Films with (0001) faces: minimum direct gap, ionisation energy and electron affinity

The table gives calculated values for 7 films with (0001) faces. It shows the minimum direct gap, ionisation energy and electron affinity. We used PBE in GPAW 26.7.0 for all of them. The crystal structures were relaxed with LDA before these calculations.

```
crystal,crystal structure,film,minimum direct gap (eV),ionisation energy (eV),electron affinity (eV)
NaLiNb2O6(0001),–,"9 Å, Na at the surface",4.09,4.810,0.7
LiNbO3(0001),–,"9 Å, Li at the surface",4.08,6.649,2.6
LiNb2HO6(0001),–,"9 Å, H at the surface",3.54,7.864,4.4
GeO2(0001),P3_121,11.2 Å,3.26,8.230,5.0
KLiNb2O6(0001),–,"9 Å, K at the surface",2.94,3.306,0.5
GaP(0001),R-3m,6.3 Å,1.81,4.619,3.0
Te(0001),P3_121,6.0 Å,1.03,5.295,4.8
```

In most cases, a larger electron affinity goes with a higher ionisation energy. There may be exceptions. The trend does not hold for GaP(0001) and NaLiNb2O6(0001). GaP(0001) has an electron affinity of 3.0 eV and NaLiNb2O6(0001) one of 0.7 eV. Still, the ionisation energy of GaP(0001) is lower: 4.619 eV against 4.810 eV.